# Crystals of space group Cm: minimum direct gaps

The minimum direct gaps of 12 crystals of space group Cm were calculated with r2SCAN+D4 in VASP 6.6.1, and the results are collected in the following table. All values refer to crystal structures that had been relaxed with r2SCAN+D3(BJ) in an earlier step. Of the quantities in the table, the mean atomic mass alone is fixed by the formula and is not a calculated result.

| crystal | mean atomic mass (u) | minimum direct gap (eV) |
|---|---|---|
| Ga6Se5S | 70.44 | 1.53 |
| Bi3SbTe6 | 151.43 | 0.58 |
| SbP5 | 46.10 | 0.55 |
| AlIn7Se8 | 91.41 | 1.04 |
| In6Se5S | 92.99 | 0.89 |
| AlIn7Te8 | 115.72 | 0.92 |
| AlIn7S8 | 67.95 | 1.49 |
| Al6Se5S | 49.07 | 1.68 |
| GaIn3Se3S | 85.39 | 0.95 |
| Bi2Sb4Te8Se | 133.65 | 0.47 |
| AsP5 | 38.30 | 0.39 |
| Bi3SbTeSe3S2 | 117.73 | 0.52 |

No crystal in the table exceeds the minimum direct gap of Al6Se5S (1.68 eV), and none falls below that of AsP5 (0.39 eV). A comparison of the minimum direct gap and mean atomic mass columns reveals no consistent trend.